Computed minimum direct gaps across crystals of two elements

This table holds calculated minimum direct gaps for 10 crystals of two elements. The method was GLLB-SC, and the program was GPAW. Before these calculations, the geometries were relaxed with PBE. The column of mean atomic mass needs no calculation. The formula fixes it.

```
crystal     structure  minimum direct gap (eV)  mean atomic mass (u)
Li2O     antifluorite                      9.0                  9.96
Na2S     antifluorite                      5.6                 26.01
Si11Sn           Pmm2                      0.6                 35.64
Nb2O5            C2/c                      5.0                 37.97
Si3Ge              Pm                      1.0                 39.22
FeS2             Pnnm                      2.1                 39.99
LiBr        NiAs type                      8.3                 43.42
TeO3             R-3c                      2.6                 43.90
Si3Sn            Fmm2                      0.6                 50.74
HfO2         fluorite                      6.6                 70.16
```

In this set, the minimum direct gap does not follow the mean atomic mass.